For 12 crystals of space group Cm we tabulate the band gap, mean nearest-neighbour distance and density. These are computed results, obtained with r2SCAN using the unnamed plane-wave code. A word of caution: calculations like these cannot establish that every crystal listed can be made, and some exist only on paper.

| crystal | band gap (eV) | mean nearest-neighbour distance (Å) | density (g/cm³) |
|---|---|---|---|
| Si3Ge2C7 | 0.00 | 1.7140 | 3.832 |
| AlGa3B2P6 | 1.16 | 2.1340 | 3.574 |
| GaB5Sb5As | 0.00 | 2.2395 | 5.933 |
| Si3Ge11 | 0.67 | 2.4158 | 4.727 |
| Mg4ZnHgSe2S4 | 2.02 | 2.4501 | 3.779 |
| GaIn2AsP2 | 0.85 | 2.4884 | 4.891 |
| Ga3In3SbAs5 | 0.24 | 2.5162 | 5.469 |
| Al3GaGeSb2Te | 0.99 | 2.5408 | 4.398 |
| Nb8As3P5 | 0.00 | 2.5543 | 7.035 |
| Ni2Pt3Ir5 | 0.00 | 2.6234 | 19.767 |
| Tl3AsSe2S | 0.98 | 2.6454 | 7.081 |
| In4SbAs3 | 0.00 | 2.6696 | 5.551 |

There is a tendency, rather than a strict rule, for a higher density to accompany a larger mean nearest-neighbour distance. One case running against this is GaB5Sb5As, whose density (5.933 g/cm³) exceeds that of Al3GaGeSb2Te (4.398 g/cm³) while its mean nearest-neighbour distance (2.2395 Å) is smaller than that of Al3GaGeSb2Te (2.5408 Å). Although Si3Ge2C7 and Mg4ZnHgSe2S4 are almost matched in density (3.832 g/cm³ versus 3.779 g/cm³), they are well apart in mean nearest-neighbour distance (1.7140 Å versus 2.4501 Å).